Calculated density, Young's modulus, maximum zone-centre phonon frequency without LO shift and bulk modulus of crystals that contain titanium

The density, Young's modulus, maximum zone-centre phonon frequency without LO shift and bulk modulus of 16 crystals that contain titanium follow, all computed in MACE with MACE-MPA-0.

| crystal | structure | density (g/cm³) | Young's modulus (GPa) | max. phonon at Γ, no LO shift (cm⁻¹) | bulk modulus (GPa) |
|---|---|---|---|---|---|
| KTi2PC | P4mm | 2.75 | 48.6 | 410.54 | 48.6 |
| TiMnS4 | P2_1/c | 3.93 | 70.7 | 297.34 | 32.9 |
| SrMgTi2O6 | Fm-3m | 4.26 | 244.3 | 858.35 | 180.7 |
| MgTi2Ga | I-4m2 | 4.51 | 93.8 | 310.82 | 94.0 |
| Ti2NbVO8 | Cmm2 | 4.53 | 203.7 | 762.58 | 165.4 |
| YTi2CoH6 | Amm2 | 4.82 | 119.5 | 1492.36 | 110.8 |
| Ti3AlCu4 | Im-3m | 6.19 | 68.2 | 260.54 | 115.0 |
| Sr2TiPbO6 | Fm-3m | 6.29 | 177.4 | 750.87 | 138.9 |
| Ti12In2TlSn | P-6m2 | 6.45 | 47.4 | 190.24 | 110.8 |
| Ti6GaPb | Pm-3 | 6.74 | 107.6 | 302.56 | 104.7 |
| TiCr2MoN4 | P2/m | 6.96 | 212.4 | 460.71 | 228.0 |
| Ti2CoCuSb2 | R3m | 7.29 | 146.6 | 237.60 | 121.0 |
| TiCoCu2 | Pmmm | 7.61 | 97.3 | 250.13 | 132.9 |
| Ti2RuMo2 | I4/mmm | 8.34 | 225.7 | 281.80 | 225.4 |
| Ti2ZnPt | P4mm | 9.55 | 136.2 | 270.78 | 134.6 |
| TiIr2W | P4/mmm | 17.19 | 262.1 | 214.53 | 253.6 |

A higher Young's modulus mostly goes with a higher bulk modulus. Exceptions exist, among them TiMnS4 and Ti12In2TlSn. The Young's modulus of TiMnS4 is higher (70.7 GPa versus 47.4 GPa), while its bulk modulus is lower (32.9 GPa versus 110.8 GPa). A further exception involves Ti6GaPb and Ti3AlCu4. Of the two, Ti6GaPb has the higher Young's modulus (107.6 GPa versus 68.2 GPa) and yet the lower bulk modulus (104.7 GPa versus 115.0 GPa). The bulk modulus ranges from 32.9 GPa for TiMnS4 to 253.6 GPa for TiIr2W.

Some of these crystals exist only on paper. Whether each can be made lies outside what these calculations show.